Computed band gap, density and mean nearest-neighbour distance for crystals of space group P3m1 that contain selenium

In GPAW, with PBE, the band gap, density and mean nearest-neighbour distance were calculated for 11 crystals of space group P3m1 that contain selenium, and the table reports the results.

| crystal | band gap (eV) | density (g/cm³) | mean nearest-neighbour distance (Å) |
|---|---|---|---|
| NaBiSe2 | 1.3 | 4.708 | 2.76 |
| Hg4TeSe3 | 0.0 | 7.498 | 2.74 |
| HgPbSeS | 0.3 | 6.425 | 2.73 |
| CdHg2Se3 | 0.0 | 6.832 | 2.70 |
| Hg6Se5S | 0.0 | 7.465 | 2.69 |
| Y2CdSe4 | 0.5 | 4.221 | 2.66 |
| MgCd5Se3S3 | 0.8 | 4.672 | 2.57 |
| Ag6TeSe5 | 0.0 | 6.024 | 2.57 |
| ZnSn2SeS2 | 1.2 | 3.922 | 2.56 |
| Co2Pd2Te2SeS | 0.0 | 8.112 | 2.54 |
| AgAsSe2 | 0.5 | 5.084 | 2.52 |

Of all entries, Co2Pd2Te2SeS shows the highest density and ZnSn2SeS2 the lowest, with 8.112 g/cm³ and 3.922 g/cm³ respectively. Crystals with a higher density mostly have a smaller band gap.

Compare NaBiSe2 and Y2CdSe4. Although the density of NaBiSe2 is higher (4.708 g/cm³ against 4.221 g/cm³), its band gap (1.3 eV) is larger than the 0.5 eV of Y2CdSe4. Of the entries, 4 contain mercury, and their mean density is 7.055 g/cm³, compared with 5.249 g/cm³ for the remaining crystals. Measured band gaps are usually larger than those calculated with PBE.